# Table of density, mean nearest-neighbour distance and density of states near the Fermi level, crystals that contain hafnium

Calculated values (PBEsol, VASP 6.6.1) of the density, mean nearest-neighbour distance and density of states near the Fermi level are tabulated for 9 crystals that contain hafnium. Unlike the other columns, the mean atomic mass is fixed by the formula.

| crystal | structure | mean atomic mass (u) | density (g/cm³) | mean nearest-neighbour distance (Å) | DOS within 0.2 eV of the Fermi level (states/eV per atom) |
|---|---|---|---|---|---|
| Hf4Tl3 | P6/mmm | 189.6 | 14.524 | 2.85 | 0.284 |
| HfPtSi2 | Pmn2_1 | 107.4 | 11.727 | 2.57 | 0.289 |
| HfNbN2 | Pmmn | 74.9 | 11.450 | 2.21 | 0.298 |
| ZrHf2TiN4 | Cm | 69.0 | 10.416 | 2.20 | 0.363 |
| HfSiC2 | Pmm2 | 57.6 | 7.835 | 1.83 | 0.364 |
| HfRuWN3 | I4mm | 84.2 | 13.034 | 2.03 | 0.517 |
| Zr2HfVN2 | Amm2 | 73.3 | 8.599 | 2.12 | 0.525 |
| HfV3CN3 | P4mm | 48.2 | 8.456 | 2.02 | 0.765 |
| Sc2Hf2Al3 | P6/mmm | 75.4 | 6.513 | 2.80 | 0.831 |

Hf4Tl3 has the highest density (14.524 g/cm³) and Sc2Hf2Al3 the lowest density (6.513 g/cm³). Where the density of states near the Fermi level is higher, the density is mostly lower. An exception is HfRuWN3: its density of states near the Fermi level is higher than that of HfNbN2 (0.517 states/eV per atom against 0.298 states/eV per atom), yet its density is higher (13.034 g/cm³ against 11.450 g/cm³). A clear difference in the density (13.034 g/cm³ against 8.599 g/cm³) is found between HfRuWN3 and Zr2HfVN2, despite almost equal densities of states near the Fermi level (0.517 states/eV per atom against 0.525 states/eV per atom).

Whether each of these crystals can actually be made is not established by such calculations, and some are known only on paper.